Here are 7 single layers with their net spin moment per atom, energy above the bulk and band gap. These values come from r2SCAN+rVV10 calculations run in VASP 6.6.1.

| crystal | net moment per atom (μB) | energy above the bulk (J/m²) | band gap (eV) |
|---|---|---|---|
| CoMoTeO6 | 0.33 | 0.55 | 1.68 |
| NiH2O2 | 0.40 | 0.69 | 1.78 |
| MnGeTe3 | 0.80 | 0.33 | 0.00 |
| NiIClO8 | 0.18 | 0.24 | 2.14 |
| MnPS3 | 1.00 | 0.26 | 0.87 |
| CoCl2 | 1.00 | 0.23 | 1.51 |
| CoH2O2 | 0.60 | 0.69 | 0.00 |

As a rough rule, crystals with a larger net spin moment per atom here tend to have a smaller band gap, though not in every case. Compare CoCl2 with CoH2O2. Although CoCl2 has the larger net spin moment per atom, 1.00 μB against 0.60 μB, its band gap of 1.51 eV is larger than that of CoH2O2, 0.00 eV.